In this example we computed the band gap, electron affinity and ionisation energy of 6 films that contain phosphorus. Every calculation used revPBE and was run in Quantum ESPRESSO. As a first step, done beforehand, the crystal structures had been relaxed with PBEsol.

| crystal | crystal structure | film | band gap (eV) | electron affinity (eV) | ionisation energy (eV) |
|---|---|---|---|---|---|
| B2PN(11-20) | R3m | 8.7 Å | 0.240 | 4.497 | 4.7 |
| BP(110) | zinc blende | 11.2 Å | 0.266 | 5.208 | 5.5 |
| InBP2(11-20) | R3m | 9.1 Å | 0.301 | 4.339 | 4.6 |
| AlGa2AsP2(100) | I-4m2 | 7.8 Å | 1.155 | 4.052 | 5.2 |
| GaP(10-10) | wurtzite | 13.3 Å | 1.404 | 3.728 | 5.1 |
| GaAlP2(11-20) | P3m1 | 11.5 Å | 1.567 | 3.944 | 5.5 |

Looking down the band gap column, we found the largest value for GaAlP2(11-20) (1.567 eV) and the smallest for B2PN(11-20) (0.240 eV). When we sorted the crystals by band gap, the electron affinity mostly went the other way: where the band gap was larger, the electron affinity was usually smaller. The trend breaks for BP(110) and B2PN(11-20). Although the band gap of BP(110) is larger (0.266 eV, compared with 0.240 eV for B2PN(11-20)), the electron affinity of BP(110) is larger (5.208 eV, compared with 4.497 eV). Averaged over the 3 crystals that contain boron, the band gap was 0.269 eV. Averaged over the others, it was 1.375 eV.